Table of minimum optical phonon frequency, density of states near the Fermi level, elastic constant C11 and elastic constant C44 for crystals of space group P-6m2 that contain nitrogen

The table below lists the minimum optical phonon frequency, density of states near the Fermi level, elastic constant C11 and elastic constant C44 of 11 crystals of space group P-6m2 that contain nitrogen, all calculated with PBEsol in the unnamed plane-wave code.

```
crystal    min. optical phonon at Γ (cm⁻¹)  DOS within 0.2 eV of the Fermi level (states/eV per atom)  C11 (GPa)  C44 (GPa)
Ta2VN3                               133.8                                                      0.078     655.93        248
Ta3W2N5                               74.4                                                      0.362     661.83        158
Nb4MoC2N3                            109.7                                                      0.344     561.78        208
CdAgN                                 46.2                                                      0.082     112.40         15
TiNb2N3                              166.4                                                      0.396     575.47        169
HfNb3N4                               99.1                                                      0.187     601.15        179
Ta3V2N5                               96.5                                                      0.118     655.39        247
NbMo3N4                              132.4                                                      0.338     629.51        252
Nb4VC2N3                              98.6                                                      0.491     552.69        143
ScCu2N2Cl                             48.4                                                      0.905     198.39         33
Ti2BrN                               164.8                                                      0.573     307.74         79
```

A higher elastic constant C44 usually goes together with a higher elastic constant C11 in this table. Not every pair follows this rule. With 208 GPa against 158 GPa, Nb4MoC2N3 has a higher elastic constant C44 than Ta3W2N5, but its elastic constant C11 is lower: 561.78 GPa compared with 661.83 GPa. The values of elastic constant C44 span the interval between CdAgN, at 15 GPa, and NbMo3N4, at 252 GPa. Averaged over the 3 crystals that contain tantalum, the elastic constant C44 is 218 GPa. For the remaining crystals the mean is 135 GPa.

A calculation of this kind does not reveal whether a crystal can be made. Some of the crystals considered here exist only on paper.